**Calculated longitudinal speed of sound and mean nearest-neighbour distance for crystals of space group R3**

Below are 7 crystals of space group R3 with their longitudinal speed of sound and mean nearest-neighbour distance. All values were calculated in SevenNet 0.13.0 at the SevenNet-l3i5 level.

| crystal | longitudinal speed of sound (km/s) | mean nearest-neighbour distance (Å) |
|---|---|---|
| Ti2RuBiO6 | 5.29 | 2.0286 |
| Al5GaN6 | 9.59 | 1.9055 |
| Lu2ScAlO6 | 6.11 | 2.0181 |
| Os4Si3Ge | 4.21 | 2.4174 |
| Al3GaIn4S12 | 5.21 | 2.4526 |
| VAl6GaO12 | 9.35 | 1.8856 |
| Co4SiGe3 | 5.38 | 2.3527 |

Range of longitudinal speed of sound: from 4.21 km/s for Os4Si3Ge up to 9.59 km/s for Al5GaN6. On the whole, crystals with a higher longitudinal speed of sound have a smaller mean nearest-neighbour distance, though not without exception. The trend fails for Al5GaN6 and VAl6GaO12. Although the longitudinal speed of sound of Al5GaN6 is higher (9.59 km/s, against 9.35 km/s), its mean nearest-neighbour distance is larger, at 1.9055 Å against 1.8856 Å. The 3 crystals that contain gallium have a mean longitudinal speed of sound of 8.05 km/s, the others one of 5.25 km/s. Calculations of this kind say nothing about whether each crystal can actually be made, and some of them are known only on paper.